Calculated mean nearest-neighbour distance, ionisation energy and energy above the bulk of single layers

The table below lists the calculated mean nearest-neighbour distance, ionisation energy and energy above the bulk of 12 single layers, obtained with PBE+D3(BJ) in VASP.

```
crystal	mean nearest-neighbour distance (Å)	ionisation energy (eV)	energy above the bulk (J/m²)
InBiTeSe2	2.848	5.26	0.4
ZrHf4S10	2.541	6.34	0.4
SbAsTe2Se	2.880	4.83	0.5
VAgP2Se6	2.312	5.02	0.4
MgCd2Cl6	2.552	7.98	0.2
AlGaIn2Se6	2.495	5.40	0.3
As4Se3S3	2.426	5.29	0.5
InSb2Se4Br	2.710	5.59	0.5
HfSn2Se6	2.702	5.81	0.4
SnO2	2.119	8.36	0.3
MgZnCl4	2.483	7.89	0.2
HfSn2SeS5	2.568	6.11	0.3
```

Energy above the bulk and ionisation energy tend to move in opposite directions here, a higher energy above the bulk mostly coming with a lower ionisation energy. Against the tendency, ZrHf4S10 combines a higher energy above the bulk than AlGaIn2Se6 (0.4 J/m² against 0.3 J/m²) with an ionisation energy that is higher (6.34 eV against 5.40 eV). Likewise, compare InSb2Se4Br with VAgP2Se6. The energy above the bulk of InSb2Se4Br is higher (0.5 J/m² versus 0.4 J/m²), and still its ionisation energy of 5.59 eV is higher than that of VAgP2Se6, which is 5.02 eV. Reading down the column, SnO2 has the highest ionisation energy, 8.36 eV, and SbAsTe2Se the lowest, 4.83 eV.